# The maximum shift of a host atom, maximum gap near the Fermi level and outward shift of the neighbours of potassium vacancies from calculation

Calculations with VASP at the PBE level supply the maximum shift of a host atom, maximum gap near the Fermi level and outward shift of the neighbours of the 11 potassium vacancies assembled in the table.

```
crystal,crystal structure,defect,max. shift of a host atom (Å),max. gap near the Fermi level (eV),mean outward shift of neighbours (Å)
K2SnAs2S6,P-3,"K vacancy, cell of 32 atoms",0.388,1.09,-0.07
KMgAs,P4/nmm,"K vacancy, cell of 23 atoms",0.166,1.23,-0.01
KNiF3,cubic perovskite,"K vacancy, cell of 39 atoms",0.065,1.41,0.06
RbKSn2O3,R-3m,"K vacancy, cell of 27 atoms",0.180,1.53,0.18
K2Te,antifluorite,"K vacancy, cell of 23 atoms",0.139,2.13,0.11
KTaO3,P4/mmm,"K vacancy, −1% biaxial strain in the (001) plane, cell of 29 atoms",0.033,2.16,0.02
KNbO3,R3m,"K vacancy, cell of 34 atoms",0.043,2.43,0.02
K6Si2O7,P2_1/c,"K vacancy (site 2 of 3), cell of 29 atoms",0.471,3.62,0.17
K2HCl,R-3m,"K vacancy, cell of 27 atoms",0.372,3.86,0.26
KBe2BO3F2,R32,"K vacancy, cell of 35 atoms",0.191,6.41,0.18
KH3F4,R-3c,"K vacancy, cell of 31 atoms",0.442,7.52,0.16
```

The data suggest that the outward shift of the neighbours is generally larger in crystals whose maximum gap near the Fermi level is larger. One pair that goes against it is the K vacancy in KNbO3 and the K vacancy in RbKSn2O3. Although the K vacancy in KNbO3 has the larger maximum gap near the Fermi level, 2.43 eV compared with 1.53 eV, its outward shift of the neighbours of 0.02 Å is smaller than the 0.18 Å of the K vacancy in RbKSn2O3.